Gap between filled and empty levels and maximum atomic spin moment across point defects in crystals that contain nitrogen

I ran PBE+D3(BJ) calculations in GPAW on 13 point defects in crystals that contain nitrogen, and the table below collects their gap between filled and empty levels and maximum atomic spin moment. All calculations start from structures relaxed with PBE.

\begin{tabular}{lrrrr}
\hline
crystal & crystal structure & defect & gap between filled and empty levels (eV) & max. spin moment of an atom (μB) \\
\hline
NaAgN2O4 & Cm & 25\% C & 0.625 & 0.2 \\
Si2GeN4 & Pm & C-doped, cell of 28 atoms & 0.522 & 0.2 \\
Si3N4 & P31c & Se-doped, cell of 28 atoms & 0.474 & 0.2 \\
Al2Ga3InN6 & P3m1 & N interstitial, cell of 37 atoms & 0.436 & 0.2 \\
GaAlN2 & P3m1 & Al vacancy, cell of 35 atoms & 0.253 & 0.2 \\
AlGa5N6 & P31m & Ga vacancy (site 2 of 2), cell of 35 atoms & 0.105 & 0.2 \\
ZnAl6SnN8 & Pm & N vacancy (site 4 of 6), cell of 31 atoms & 0.071 & 0.1 \\
GaN & zinc blende & N interstitial, cell of 33 atoms & 0.000 & 0.2 \\
Si3Ge3N8 & Pm & Si vacancy (site 3 of 3), cell of 27 atoms & 0.000 & 0.3 \\
Al5GaN6 & Cm & 8.33\% C & 0.000 & 0.2 \\
Ga2InN3 & P3m1 & Ga vacancy (site 1 of 4), cell of 35 atoms & 0.000 & 0.3 \\
Si5GeN8 & I-4 & B-doped, cell of 28 atoms & 0.000 & 0.0 \\
MgSiN2 & Pna2\_1 & Mg vacancy, cell of 31 atoms & 0.000 & 0.2 \\
\hline
\end{tabular}

Sorting by gap between filled and empty levels does not bring the maximum atomic spin moment into any recognisable order.